For 12 crystals that contain nitrogen, we calculated the bulk modulus and volume per atom with PBEsol, using the unnamed code, and the results are collected in the table below. Unlike the other columns, the mean atomic mass comes from the formula rather than from the calculations.

```json
[
  {"crystal": "Sc2AlN3 (I4/mmm)", "bulk modulus (GPa)": 218, "volume per atom (Å³)": 10.341, "mean atomic mass (u)": 26.5},
  {"crystal": "Si3Ge2SnN8 (Cc)", "bulk modulus (GPa)": 184, "volume per atom (Å³)": 12.064, "mean atomic mass (u)": 32.9},
  {"crystal": "Sc4AlInN6 (Cmmm)", "bulk modulus (GPa)": 209, "volume per atom (Å³)": 11.001, "mean atomic mass (u)": 33.8},
  {"crystal": "Si6GeSn5N16 (P1)", "bulk modulus (GPa)": 148, "volume per atom (Å³)": 13.018, "mean atomic mass (u)": 37.8},
  {"crystal": "Sc2InN3 (I4/mmm)", "bulk modulus (GPa)": 199, "volume per atom (Å³)": 11.648, "mean atomic mass (u)": 41.1},
  {"crystal": "TiNb2CN2 (Amm2)", "bulk modulus (GPa)": 293, "volume per atom (Å³)": 10.518, "mean atomic mass (u)": 45.6},
  {"crystal": "ZrMo3CN3 (P3m1)", "bulk modulus (GPa)": 335, "volume per atom (Å³)": 10.430, "mean atomic mass (u)": 54.1},
  {"crystal": "NbMoN2 (P-31m)", "bulk modulus (GPa)": 355, "volume per atom (Å³)": 10.191, "mean atomic mass (u)": 54.2},
  {"crystal": "Ga2In5N7 (R3m)", "bulk modulus (GPa)": 145, "volume per atom (Å³)": 14.310, "mean atomic mass (u)": 58.0},
  {"crystal": "HfTiNbN3 (P3m1)", "bulk modulus (GPa)": 297, "volume per atom (Å³)": 10.427, "mean atomic mass (u)": 60.2},
  {"crystal": "TaNb5N6 (P-62m)", "bulk modulus (GPa)": 345, "volume per atom (Å³)": 10.439, "mean atomic mass (u)": 60.8},
  {"crystal": "HfInN2 (P4/mmm)", "bulk modulus (GPa)": 204, "volume per atom (Å³)": 12.276, "mean atomic mass (u)": 80.3}
]
```

The volume per atom and the bulk modulus largely run against each other, so a larger volume per atom mostly comes with a lower bulk modulus. The trend does not hold for TaNb5N6 and Sc2AlN3. Although the volume per atom of TaNb5N6, 10.439 Å³, is larger than that of Sc2AlN3, 10.341 Å³, its bulk modulus is higher, at 345 GPa against 218 GPa.